For 7 crystals of space group P6_3/mmc that contain rhodium, the density and volume per atom were calculated with PBEsol using the unnamed plane-wave code. The results are given below. The mean atomic mass is not a calculated result but follows from the formula.

| crystal | density (g/cm³) | mean atomic mass (u) | volume per atom (Å³) |
|---|---|---|---|
| Rh3Mo | 12.182 | 101.2 | 13.790 |
| Ta2Al3Rh | 10.027 | 91.0 | 15.063 |
| Al5Rh2 | 5.378 | 48.7 | 15.030 |
| Al3Rh | 5.048 | 46.0 | 15.119 |
| SrRhAs | 6.529 | 88.5 | 22.505 |
| Rh | 12.633 | 102.9 | 13.526 |
| VRh3 | 11.300 | 89.9 | 13.213 |

The largest volume per atom in the table belongs to SrRhAs, at 22.505 Å³. The smallest volume per atom belongs to VRh3, at 13.213 Å³. Across the table, the volume per atom generally falls as the density rises. Rh3Mo and VRh3 run against this tendency: Rh3Mo has the higher density (12.182 g/cm³ against 11.300 g/cm³), yet its volume per atom is larger (13.790 Å³ against 13.213 Å³). For Rh3Mo the volume per atom is the larger, yet the density is also the higher. This is explained by the mean atomic mass: 101.2 u for Rh3Mo, compared with 89.9 u for VRh3.